Here 14 hydrogen interstitials in crystals that contain sulfur are listed with maximum shift of a host atom and defect formation energy. These values were calculated in UPET 0.3.1 with PET-OMat-S+D3(BJ).

```
crystal,crystal structure,defect,max. shift of a host atom (Å),defect formation energy (eV)
W2SeS3,P3m1,"H interstitial, cell of 25 atoms",0.04,0.55
W4Se7S,P3m1,"H interstitial, cell of 37 atoms",0.04,0.47
ZrHfSe2S2,P-3m1,"H interstitial, cell of 25 atoms",0.10,0.53
Hf3Se5S,P3m1,"H interstitial, cell of 37 atoms",0.11,0.71
HfS2,CdI2 type,"H interstitial, cell of 28 atoms",0.13,0.55
Sn2SeS3,P3m1,"H interstitial, cell of 25 atoms",0.14,0.34
TiSnSe3S,P3m1,"H interstitial, cell of 25 atoms",0.16,0.10
Ti2Ge2SeS,P4mm,"H interstitial, cell of 25 atoms",0.23,1.03
GaInS2,P-6m2,"H interstitial, cell of 33 atoms",0.46,0.64
Ga8Se7S,P3m1,"H interstitial, cell of 49 atoms",0.48,0.84
Ga3InSe3S,P3m1,"H interstitial, cell of 33 atoms",0.57,0.81
GaIn3Se3S,P3m1,"H interstitial, cell of 33 atoms",0.61,0.75
ZnS,P4_2/mnm,"H interstitial, cell of 33 atoms",0.69,1.50
K3NaS2O8,P-3m1,"H interstitial, cell of 29 atoms",1.03,2.24
```

A higher defect formation energy mostly goes with a larger maximum shift of a host atom. This is a tendency, not a strict rule. The tendency fails for the H interstitial in W2SeS3 and the H interstitial in TiSnSe3S. The defect formation energy is 0.55 eV for the H interstitial in W2SeS3 and 0.10 eV for the H interstitial in TiSnSe3S. The maximum shift of a host atom is 0.04 Å for the H interstitial in W2SeS3 and 0.16 Å for the H interstitial in TiSnSe3S, so that of the H interstitial in W2SeS3 is smaller. The 10 crystals that contain selenium have a mean maximum shift of a host atom of 0.25 Å. For the others the mean is 0.58 Å. The defects are neutral. Their energies refer to atoms exchanged with the pure elements.